# Computed Poisson's ratio, volume per atom, maximum zone-centre phonon frequency without LO shift and longitudinal speed of sound for a set of crystals that contain chromium

All entries in the table below, the Poisson's ratio, volume per atom, maximum zone-centre phonon frequency without LO shift and longitudinal speed of sound of 9 crystals that contain chromium, are results of calculations with SevenNet-l3i5 performed in SevenNet 0.13.0.

| crystal | structure | Poisson's ratio | volume per atom (Å³) | max. phonon at Γ, no LO shift (cm⁻¹) | longitudinal speed of sound (km/s) |
|---|---|---|---|---|---|
| CrMoC2 | Pmm2 | 0.315 | 9.480 | 626.5 | 9.13 |
| Ti2Cr2C3 | C2/m | 0.295 | 10.480 | 682.5 | 7.49 |
| CrCoNi2B4 | Pm | 0.351 | 8.210 | 754.1 | 7.39 |
| CrMoC | P3m1 | 0.374 | 11.424 | 631.5 | 6.92 |
| Cr3Si | Fm-3m | 0.384 | 11.633 | 343.5 | 6.69 |
| Cr2Mo2C3 | C2/m | 0.284 | 10.922 | 710.3 | 5.54 |
| MnCrAs2 | P-3m1 | 0.286 | 16.328 | 218.6 | 5.06 |
| CrCoTe2 | P-3m1 | 0.334 | 19.820 | 209.1 | 4.03 |
| Cr3NiPb4 | P-3m1 | 0.366 | 23.052 | 196.8 | 2.90 |

As a rule, crystals with a larger volume per atom tend to have a lower maximum zone-centre phonon frequency without LO shift, though the tendency is not strict. A counterexample is provided by Cr2Mo2C3 and CrMoC2. With a volume per atom of 10.922 Å³, Cr2Mo2C3 lies above CrMoC2 at 9.480 Å³, but its maximum zone-centre phonon frequency without LO shift, at 710.3 cm⁻¹, is higher than the 626.5 cm⁻¹ found for CrMoC2. With a volume per atom of 11.424 Å³ for CrMoC and 11.633 Å³ for Cr3Si, the two crystals are close in this respect, but their maximum zone-centre phonon frequency without LO shift values of 631.5 cm⁻¹ and 343.5 cm⁻¹ are clearly apart.